# Crystals that contain nickel compared by bulk modulus and elastic constant C33

Here are 8 crystals that contain nickel, with their bulk modulus and elastic constant C33 as calculated with PBEsol using Quantum ESPRESSO.

```
crystal     structure  bulk modulus (GPa)  C33 (GPa)
Al3NiIrRu        P4mm               211.0      369.3
Al3NiRhRu        P4mm               199.3      352.8
ZnNiPt2        P4/mmm               225.9      255.4
Al4Co2NiPt     P4/mmm               189.8      229.7
NiSb2O6         P-31m               146.9      170.2
NiSe        rock salt               131.2      160.7
CaNi2As2       I4/mmm                99.3      156.7
TlNi2S2        I4/mmm                57.5       65.3
```

As a rule, bulk modulus and elastic constant C33 rise together in this table. ZnNiPt2 and Al3NiIrRu go against this tendency. ZnNiPt2 has the higher bulk modulus (225.9 GPa against 211.0 GPa), yet its elastic constant C33 is lower than that of Al3NiIrRu: 255.4 GPa compared with 369.3 GPa. For bulk modulus, the 3 crystals that contain aluminium average 200.0 GPa, against 132.2 GPa for the others. ZnNiPt2 tops the list for bulk modulus with 225.9 GPa, while TlNi2S2 comes last with 57.5 GPa.